Here we collect the densities of 12 crystals that contain osmium. The values come from calculations with PBEsol, run in GPAW. The mean atomic mass is not a calculated result. It follows from the formula.

```
crystal      structure  mean atomic mass (u)  density (g/cm³)
CoOs5              R32                   168            21.03
YOs2          P6_3/mmc                   156            14.88
NbCo3Cu3Os       P-4m2                    81            11.25
Al2CoOs         P4/mmm                    76            10.01
Ba2TaOsO6       P4/mmm                    74             9.34
Al4RuOs           C2/m                    67             8.02
OsSe4             C2/m                   101             8.02
CsOs2O6          Fd-3m                    68             7.83
OsO3         ReO3 type                    60             7.70
KOs2O6           Fd-3m                    57             6.71
Li2NbOsS6          R-3                    49             4.74
Rb2OsBr3Cl3       Fmm2                    79             4.55
```

CoOs5 has the highest density in the table, 21.03 g/cm³. Rb2OsBr3Cl3 has the lowest, 4.55 g/cm³. The mean atomic mass tends to follow the density. When the density is higher, the mean atomic mass is mostly higher. Al4RuOs and Rb2OsBr3Cl3 break the pattern. The density is 8.02 g/cm³ for Al4RuOs and 4.55 g/cm³ for Rb2OsBr3Cl3. The mean atomic mass is 67 u for Al4RuOs and 79 u for Rb2OsBr3Cl3, so that of Al4RuOs is lower. The volume per atom of Rb2OsBr3Cl3 is 28.7 Å³, against 13.8 Å³ for Al4RuOs. This explains why Rb2OsBr3Cl3 is the less dense of the two, even with its heavier atoms. Crystals that contain cobalt number 3. On average their density is 14.10 g/cm³, against 7.98 g/cm³ for the others.